# Volume per atom and band gap of crystals of space group Cmcm that contain oxygen from calculation

For 17 crystals of space group Cmcm that contain oxygen, the volume per atom and band gap given in the table were obtained from PBEsol calculations performed with Quantum ESPRESSO.

| crystal | volume per atom (Å³) | band gap (eV) |
|---|---|---|
| BaBiClO2 | 21.55 | 3.2 |
| K2PbO3 | 18.55 | 1.2 |
| K2TeOF4 | 18.02 | 4.8 |
| WMoO5 | 17.61 | 0.0 |
| BaCuO2 | 16.23 | 0.0 |
| SrCuO2 | 14.01 | 0.0 |
| PbZrO3 | 13.94 | 2.0 |
| SrZrO3 | 13.71 | 3.6 |
| SrHfO3 | 13.51 | 4.1 |
| CaCuO2 | 12.31 | 0.0 |
| BaCaTi2O6 | 11.95 | 1.9 |
| NaNbO3 | 11.81 | 1.8 |
| SrCaTi2O6 | 11.43 | 2.1 |
| Ti3N2O3 | 11.29 | 1.5 |
| CaIrO3 | 11.15 | 0.0 |
| TiPO4 | 10.63 | 0.0 |
| Al2SiO5 | 9.32 | 5.6 |

For the 3 crystals that contain copper, the mean band gap amounts to 0.0 eV, whereas the other crystals have a mean of 2.3 eV. In this set of crystals, knowing the volume per atom gives little indication of the band gap.